Computed minimum direct gap and effective hole mass of crystals of space group Pnma that contain oxygen

Here we list minimum direct gap and effective hole mass for 7 crystals of space group Pnma that contain oxygen. The calculations used r2SCAN and were run in VASP 6.6.1. The structures used here come from an earlier relaxation with PBEsol. Mean atomic mass comes from the chemical formula, not from the calculations.

```
crystal  minimum direct gap (eV)  mean atomic mass (u)  hole mass (mₑ)
LaLuO3                     4.761                 72.38             1.2
In2SnO5                    1.552                 53.54             1.6
LaScO3                     4.565                 46.37             1.6
LiHgPO4                    2.087                 43.21             1.8
ZnSiO3                     4.550                 28.29             2.1
La2TiO5                    4.028                 50.71             2.2
LiClO3                     5.355                 18.08             2.3
```

As a rule of thumb, a higher mean atomic mass comes with a smaller effective hole mass in this table. Some crystals do not follow it. One exception is La2TiO5. It has a higher mean atomic mass than LiHgPO4 (50.71 u against 43.21 u), but its effective hole mass is larger (2.2 mₑ against 1.8 mₑ).